### A computational survey of shear modulus and density in crystals that contain cobalt

Here I report calculated shear modulus and density for 19 crystals that contain cobalt. All values come from EAM calculations carried out in LAMMPS 22 Jul 2025.

| crystal | structure | shear modulus (GPa) | density (g/cm³) |
|---|---|---|---|
| Fe3Co4Ni5 | P4/mmm | 61.43 | 8.633 |
| Co9Cu | Amm2 | 66.01 | 8.812 |
| Co2NiCu | P2/m | 68.78 | 8.874 |
| Ti2TaCo3 | Cm | 44.14 | 8.886 |
| Co3NiCu4 | P4/mmm | 65.09 | 8.914 |
| CoCu2Ag | C2/m | 29.60 | 9.155 |
| Co3NiCu8Ag4 | P3m1 | 32.45 | 9.178 |
| Fe2Co3Ag3 | P4mm | 49.08 | 9.261 |
| Co4Pd | Immm | 54.82 | 9.433 |
| CoCuAg2 | Ama2 | 33.62 | 9.631 |
| Fe7Co5NiPt | Amm2 | 68.36 | 9.741 |
| CoNi3Pd2 | Amm2 | 54.61 | 9.973 |
| CoAg2 | CdI2 type | 46.86 | 10.012 |
| Co2AgPd | P2/m | 57.09 | 10.053 |
| Fe2Co2Ni3Pt | I4mm | 56.10 | 10.979 |
| TiCoPtMo | F-43m | 40.62 | 11.002 |
| Co2NiW3 | P-3m1 | 54.59 | 14.210 |
| Co3Cu2Pt3 | R3m | 54.14 | 14.408 |
| FeCo4Pt3 | I4/mmm | 53.43 | 14.812 |

Of all entries, FeCo4Pt3 has the highest density (14.812 g/cm³) and Fe3Co4Ni5 the lowest (8.633 g/cm³). Within this table, the shear modulus and the density appear to be unrelated. The 5 crystals that contain platinum have a mean density of 12.188 g/cm³, against 9.645 g/cm³ for the rest. Although the shear modulus of CoNi3Pd2 (54.61 GPa) is close to that of Co2NiW3 (54.59 GPa), their densities differ markedly, at 9.973 g/cm³ and 14.210 g/cm³.